# Band gaps for a set of crystals of space group Pa-3

Below are the band gaps for 7 crystals of space group Pa-3, calculated with LDA as implemented in VASP 6.6.1. The geometries used here come from an earlier relaxation with PBE. The mean atomic mass in the table is not a calculated result but follows directly from the formula. As is usual for LDA, the calculated band gaps are likely smaller than the measured ones.

| crystal | band gap (eV) | mean atomic mass (u) |
|---|---|---|
| PdSe2 | 0.000 | 88.12 |
| ZnSe2 | 0.596 | 74.44 |
| ZrS2O6 | 3.382 | 27.93 |
| PtSb2 | 0.000 | 146.20 |
| HfS2O6 | 3.863 | 37.62 |
| SnS2O6 | 1.822 | 30.98 |
| CoTe2 | 0.000 | 104.71 |

Averaged over the 3 entries that contain sulfur, the band gap is 3.022 eV, while the remaining crystals average 0.149 eV. There is a general tendency for the band gap to be smaller where the mean atomic mass is higher, with some exceptions. This does not hold for HfS2O6 and ZrS2O6: the mean atomic mass of HfS2O6 is higher (37.62 u compared with 27.93 u), but its band gap is larger, 3.863 eV against 3.382 eV.